Results for point defects in crystals that contain titanium: maximum shift of a host atom, defect formation energy and outward shift of the neighbours

The table lists the maximum shift of a host atom, defect formation energy and outward shift of the neighbours of 7 point defects in crystals that contain titanium, calculated with MACE-MPA-0 in MACE.

```
crystal    crystal structure                                      defect  max. shift of a host atom (Å)  defect formation energy (eV)  mean outward shift of neighbours (Å)
TiPN3                   Amm2                 P vacancy, cell of 29 atoms                          1.193                         3.737                                   0.1
HfTi2GeO8               Cmm2   O vacancy (site 1 of 4), cell of 23 atoms                          0.341                         3.799                                   0.1
BaTiB2O6                 R-3                 B vacancy, cell of 29 atoms                          0.315                         9.228                                   0.1
BaSrTi2O6             P4/mmm                Ti vacancy, cell of 29 atoms                          0.218                        13.746                                   0.1
ZrHfTi4N6               C2/m  N vacancy (next to 6 Ti), cell of 23 atoms                          0.079                         2.689                                   0.1
TiAl4Cu                 Cmmm         Al-on-Cu antisite, cell of 24 atoms                          0.075                         0.639                                   0.0
Ti2Al5                  R-3m         Al-on-Ti antisite, cell of 28 atoms                          0.062                        -0.550                                   0.0
```

Of all entries, the P vacancy in TiPN3 reaches the largest maximum shift of a host atom (1.193 Å) and the Al-on-Ti antisite in Ti2Al5 the smallest (0.062 Å). The maximum shift of a host atom and the outward shift of the neighbours mostly rise together across the table.